Density, volume per atom and minimum direct gap across crystals of space group I4/mmm that contain nitrogen

Each row is one of 16 crystals of space group I4/mmm that contain nitrogen. The columns give density, volume per atom and minimum direct gap. Every value was calculated with PBEsol, using VASP.

```
crystal    density (g/cm³)  volume per atom (Å³)  minimum direct gap (eV)
Al2InN3               5.86                 9.956                     3.09
KCu2BN2               4.87                11.658                     0.79
Ti2N2O                3.33                13.951                     0.94
YSc2AlN4              4.75                11.442                     0.28
Ba2CdN2               5.92                23.296                     0.35
Sc3InN4               5.49                11.560                     0.60
Sc3Ga2N5              5.39                10.617                     0.32
Y2In3N5               7.39                13.314                     0.65
Y2Al3N5               4.87                11.213                     0.22
AlIn4N5               7.80                11.847                     0.99
Al3InN4               5.48                 9.529                     3.21
YSc2InN4              5.85                12.402                     0.60
Li2GeN2               2.65                14.341                     2.16
Y2Sc2InN5             5.86                12.818                     0.19
YSc2GaN4              5.40                11.699                     0.42
Th2SeN2               9.55                19.868                     1.73
```

For minimum direct gap, Al3InN4 leads with 3.21 eV. Y2Sc2InN5 comes last with 0.19 eV. No clear trend links the minimum direct gap to the density here. The 6 crystals that contain yttrium have a mean minimum direct gap of 0.39 eV. The others average 1.42 eV.